## Table of formation energy, Fermi velocity, mean nearest-neighbour distance and density for crystals of the CsCl type that contain silicon

For each of 6 crystals of the CsCl type that contain silicon the table gives formation energy, Fermi velocity, mean nearest-neighbour distance and density from PBE calculations run in GPAW.

| crystal | formation energy (eV/atom) | mean Fermi velocity (×10⁵ m/s) | mean nearest-neighbour distance (Å) | density (g/cm³) |
|---|---|---|---|---|
| FeSi | -0.453 | 2.48 | 2.4001 | 6.547 |
| CoSi | -0.383 | 2.51 | 2.4183 | 6.636 |
| OsSi | -0.316 | 8.69 | 2.5619 | 14.004 |
| PdSi | -0.251 | 8.58 | 2.6566 | 7.737 |
| PtSi | -0.199 | 9.20 | 2.6693 | 12.656 |
| NaSi | 0.464 | 11.19 | 2.9840 | 2.073 |

The mean nearest-neighbour distance is largest for NaSi (2.9840 Å) and smallest for FeSi (2.4001 Å). Ranking by mean nearest-neighbour distance and ranking by formation energy give identical orders, with no exceptions.